Calculated Sommerfeld coefficient, quasiparticle mass enhancement and maximum instantaneous d-shell moment of crystals of space group Cmcm that contain molybdenum

The Sommerfeld coefficient, quasiparticle mass enhancement and maximum instantaneous d-shell moment given here for 6 crystals of space group Cmcm that contain molybdenum were obtained by calculation, with PBEsol+DMFT as the method and w2dynamics 1.1.5 on the bands of Quantum ESPRESSO 7.5 as the code. The geometries entering the workflow had already been relaxed using r2SCAN, not the method of the property calculations. DMFT describes the paramagnet at 600 K.

```
crystal  Sommerfeld coefficient γ (mJ/(K²·mol of atoms))  mass enhancement  max. instantaneous moment of a d shell (μB)
V3Mo                                                 3.9               1.3                                        1.930
Nb3Mo                                                2.6               1.1                                        1.763
Ta3Mo                                                2.3               1.0                                        1.734
MoB                                                  1.2               1.1                                        1.717
W3Mo                                                 1.1               1.0                                        1.710
MoSi2                                                0.9               1.1                                        1.681
```

Of the crystals in the table, V3Mo has the largest maximum instantaneous d-shell moment, at 1.930 μB, and MoSi2 the smallest maximum instantaneous d-shell moment, at 1.681 μB. Without exception, ranking the table by maximum instantaneous d-shell moment reproduces the ranking by Sommerfeld coefficient. The series V3Mo 1.930 μB, Nb3Mo 1.763 μB, Ta3Mo 1.734 μB differs in a single element that descends one group, and along it the maximum instantaneous d-shell moment goes down each time.